**Table of effective hole mass and minimum direct gap for crystals that contain tellurium**

Scope: 11 crystals that contain tellurium. Quantities: effective hole mass and minimum direct gap. Method: r2SCAN, run in VASP 6.6.1. Structures: relaxed in advance with PBEsol, not with the method used for these values. The mean atomic mass is given for reference. It comes from the formula, not from the calculations.

| crystal | mean atomic mass (u) | hole mass (mₑ) | minimum direct gap (eV) |
|---|---|---|---|
| Zn5TeS4 (I-4m2) | 58.27 | 0.468 | 1.746 |
| SrTeO3 (P2_1/m) | 52.64 | 0.496 | 2.006 |
| ZnBeTeSe (P3m1) | 70.24 | 0.358 | 1.912 |
| Zn4TeSe3 (P3m1) | 78.25 | 0.315 | 1.117 |
| Nb2Te2O9 (Fdd2) | 45.00 | 1.382 | 3.350 |
| Ta2Te2S9 (Fdd2) | 69.66 | 1.065 | 1.164 |
| Ag6TeO6 (R-3) | 66.99 | 1.393 | 0.997 |
| Mg3Te2Se (P-3m1) | 67.85 | 0.372 | 2.028 |
| SrTe (rock salt) | 107.61 | 0.366 | 2.812 |
| Zn6Te5Se (P3m1) | 92.44 | 0.287 | 1.224 |
| Mg6Te3Se2S (Pm) | 59.89 | 0.699 | 2.577 |

The effective hole mass and the mean atomic mass tend to move in opposite directions. Where the effective hole mass is larger, the mean atomic mass is mostly lower. The tendency does not hold for Ta2Te2S9 and Zn5TeS4. Although Ta2Te2S9 has the larger effective hole mass, 1.065 mₑ against 0.468 mₑ, its mean atomic mass of 69.66 u is higher than the 58.27 u of Zn5TeS4. Mean effective hole mass: 1.090 mₑ for the 3 crystals that contain oxygen, 0.491 mₑ for the rest.